### Calculated Poisson's ratio, shear modulus and transverse speed of sound for a set of crystals of space group Cmmm that contain oxygen

Calculations with MACE at the MACE-MPA-0 level supply the Poisson's ratio, shear modulus and transverse speed of sound of the 18 crystals of space group Cmmm that contain oxygen assembled in the table.

\begin{tabular}{lrrr}
\hline
crystal & Poisson's ratio & shear modulus (GPa) & transverse speed of sound (km/s) \\
\hline
GeSnO4 & 0.2698 & 103.23 & 4.032 \\
MgNb2O6 & 0.2911 & 74.78 & 3.991 \\
HfSiSn2O8 & 0.2700 & 106.63 & 3.914 \\
GeSn3O8 & 0.2796 & 93.80 & 3.792 \\
InAsO4 & 0.2898 & 82.72 & 3.686 \\
BaSr2Hf3O9 & 0.2502 & 97.34 & 3.575 \\
NbAsO4 & 0.2966 & 64.56 & 3.543 \\
BaSrHf2O6 & 0.2459 & 94.03 & 3.479 \\
ErNbO4 & 0.2972 & 77.09 & 3.402 \\
LuNbO4 & 0.3030 & 77.82 & 3.332 \\
GeTeO4 & 0.3365 & 60.08 & 3.174 \\
HfNbO4 & 0.3420 & 74.17 & 3.169 \\
GePbO4 & 0.3014 & 75.28 & 3.099 \\
TiNbIr2O8 & 0.3516 & 73.30 & 3.045 \\
LuWO4 & 0.3155 & 76.77 & 2.927 \\
NbBiO4 & 0.3377 & 57.59 & 2.892 \\
NaTa2O5 & 0.3377 & 63.65 & 2.880 \\
LaWO4 & 0.3503 & 49.06 & 2.626 \\
\hline
\end{tabular}

- BaSrHf2O6 has the lowest Poisson's ratio in the table, 0.2459, whereas that of TiNbIr2O8, 0.3516, is the highest.
- Taken together, the entries show the shear modulus falling as the Poisson's ratio grows in most cases, so that a higher Poisson's ratio mostly goes with a lower shear modulus.
- A counterexample is provided by LuNbO4, whose Poisson's ratio is higher than that of MgNb2O6 (0.3030 against 0.2911) while its shear modulus is higher (77.82 GPa against 74.78 GPa).
- The comparison of TiNbIr2O8 and LaWO4 is instructive: their Poisson's ratios, 0.3516 and 0.3503, nearly coincide, yet their shear moduli of 73.30 GPa and 49.06 GPa are clearly apart.
- A mean Poisson's ratio of 0.2731 is found for the 3 crystals that contain tin, whereas the others reach an average of 0.3098.

It should be kept in mind that such calculations cannot establish whether every one of these crystals can actually be made, and some are known only on paper.